# Computed density and band gap for a set of crystals that contain selenium

This memo collects calculated density and band gap for 12 crystals that contain selenium. The calculations were run with rSCAN in GPAW 26.7.0. The mean atomic mass column follows from the chemical formula and does not depend on the calculations.

| crystal | mean atomic mass (u) | density (g/cm³) | band gap (eV) |
|---|---|---|---|
| Zn2SeS (P3m1) | 60.45 | 4.788 | 2.1 |
| Hg2SeS (P-4m2) | 128.05 | 7.610 | 0.0 |
| RbLiSe (P4/nmm) | 57.13 | 3.565 | 2.9 |
| In2Se (Pn-3m) | 102.87 | 3.291 | 0.0 |
| InCuSe2 (P-4m2) | 84.08 | 5.689 | 0.0 |
| TiSeO (half-Heusler) | 47.61 | 5.149 | 0.3 |
| KLiSe (P4/nmm) | 41.67 | 2.844 | 3.2 |
| GaCuSe2 (I-42d) | 72.80 | 5.521 | 0.5 |
| Ga2SeS (Pmn2_1) | 62.62 | 4.226 | 1.8 |
| ZrHfSe4 (I-4m2) | 97.60 | 6.063 | 0.3 |
| HgCdSe2 (P-4m2) | 117.74 | 6.681 | 0.2 |
| CdHgTeSe (R3m) | 129.89 | 6.699 | 0.0 |

At the upper end of the density values is Hg2SeS, with 7.610 g/cm³. At the lower end is KLiSe, with 2.844 g/cm³. The density and the mean atomic mass mostly move in the same direction. A crystal with a higher density usually also has a higher mean atomic mass.

Compare TiSeO and In2Se: the density is higher for TiSeO (5.149 g/cm³ as opposed to 3.291 g/cm³), yet the mean atomic mass of TiSeO is lower, at 47.61 u against 102.87 u. Density equals mean atomic mass divided by volume per atom. For In2Se, the mean atomic mass is higher than for TiSeO, but the volume per atom is 51.90 Å³ against 15.36 Å³. The larger volume explains why In2Se is still the less dense of the two. Taking the 3 crystals that contain mercury as one group, their mean density is 6.997 g/cm³. The remaining crystals have a mean of 4.571 g/cm³.